For 12 crystals that contain selenium, we calculated the volumes per atom with PBE, using CP2K, and collect the results in the following table. The mean atomic mass is given for reference. It depends only on the formula and was not computed.

| crystal | structure | volume per atom (Å³) | mean atomic mass (u) |
|---|---|---|---|
| CrSeO6 | Pmma | 16.5 | 28.4 |
| Mg3ZnSe2S2 | I4/mmm | 19.4 | 45.0 |
| ZrSeO | P2_13 | 16.9 | 62.1 |
| BaNiSeO | Cmcm | 20.8 | 72.7 |
| Sc2GeTe2Se2 | Pmm2 | 27.0 | 82.2 |
| In2SeS | Pmn2_1 | 27.5 | 85.2 |
| InAgSe | P4/mmm | 29.1 | 100.6 |
| Ba3SiSe | Pm-3m | 46.9 | 103.8 |
| Cd6Te3Se2S | C2 | 26.6 | 103.9 |
| GeSb2Te2Se2 | I-4m2 | 30.5 | 104.2 |
| Ge2BiSbTe4Se | Cm | 32.9 | 118.4 |
| Hg8Te3Se2S3 | Pm | 31.8 | 140.1 |

In most cases, a higher mean atomic mass goes together with a larger volume per atom. Cd6Te3Se2S is an exception to this trend: its mean atomic mass is higher than that of In2SeS (103.9 u against 85.2 u), yet its volume per atom is smaller (26.6 Å³ against 27.5 Å³). The largest volume per atom in the table belongs to Ba3SiSe, with 46.9 Å³, and the smallest volume per atom to CrSeO6, with 16.5 Å³. The mean volume per atom is 18.1 Å³ for the 3 crystals that contain oxygen and 30.2 Å³ for all other entries.